In this section we look at 6 crystals of space group Cmmm that contain molybdenum, whose transverse speed of sound, longitudinal speed of sound and shear modulus were calculated with r2SCAN in VASP and are given in the table below.

| crystal | transverse speed of sound (km/s) | longitudinal speed of sound (km/s) | shear modulus (GPa) |
|---|---|---|---|
| NbMo | 2.7 | 5.8 | 71.03 |
| VMo | 2.9 | 6.3 | 71.42 |
| TaMo | 2.4 | 5.0 | 79.30 |
| AlMo | 3.6 | 6.8 | 89.71 |
| NbAl6Mo | 4.6 | 7.7 | 101.75 |
| WMo | 3.1 | 5.8 | 141.80 |

The longitudinal speed of sound ranges from 5.0 km/s for TaMo up to 7.7 km/s for NbAl6Mo. On the whole, crystals with a higher longitudinal speed of sound also tend to have a higher transverse speed of sound, although the trend is not without exceptions. Looking closely, VMo and WMo do not fit the pattern. The longitudinal speed of sound is 6.3 km/s for VMo and 5.8 km/s for WMo, while the transverse speed of sound is 2.9 km/s for VMo and 3.1 km/s for WMo, so the transverse speed of sound of VMo is lower. In the series VMo 6.3 km/s, NbMo 5.8 km/s, TaMo 5.0 km/s, only one element changes, moving down a group of the periodic table, and the longitudinal speed of sound falls at every step.